### Crystals with the Heusler structure and their phonon-limited electron mobility at 300 K, minimum direct gap and lattice parameter a

We calculated the phonon-limited electron mobility at 300 K, minimum direct gap and lattice parameter a of 9 crystals with the Heusler structure. The method was r2SCAN. The calculations ran in VASP. Mobilities combine HSE06 bands (VASP) with GGA electron–phonon couplings (Quantum ESPRESSO). The column with the mean atomic mass needs no calculation. The formula determines it.

```
crystal  electron mobility at 300 K (cm²/(V s))  mean atomic mass (u)  minimum direct gap (eV)  a (Å)
Ca2AuP                                    579.9                  77.0                    0.749   7.13
Ba2AgSb                                   476.0                 126.1                    0.845   8.32
Ba2AuAs                                   408.0                 136.6                    1.113   7.98
Ba2AuP                                    380.5                 125.7                    1.150   7.88
Ba2AuSb                                   335.6                 148.3                    1.240   8.27
Sr2AuP                                    378.6                 100.8                    1.265   7.52
NaLi2Sb                                   184.7                  39.7                    2.446   6.80
NaLi2As                                   137.8                  27.9                    2.460   6.38
NaLi2P                                    142.4                  17.0                    3.197   6.22
```

The phonon-limited electron mobility at 300 K ranges from 137.8 cm²/(V s) for NaLi2As to 579.9 cm²/(V s) for Ca2AuP. As a rule, a higher phonon-limited electron mobility at 300 K goes with a smaller minimum direct gap in this table. The tendency does not hold for Sr2AuP and Ba2AuSb. The phonon-limited electron mobility at 300 K of Sr2AuP is 378.6 cm²/(V s), that of Ba2AuSb is 335.6 cm²/(V s). The minimum direct gap of Sr2AuP is 1.265 eV, that of Ba2AuSb is 1.240 eV, so it is larger for Sr2AuP. Split the table into two groups. The 3 crystals that contain sodium have a mean phonon-limited electron mobility at 300 K of 155.0 cm²/(V s). The rest have a mean of 426.4 cm²/(V s). The series Ca2AuP 579.9 cm²/(V s), Sr2AuP 378.6 cm²/(V s), Ba2AuP 380.5 cm²/(V s) replaces one element by the next one down the group. The phonon-limited electron mobility at 300 K shows no steady trend.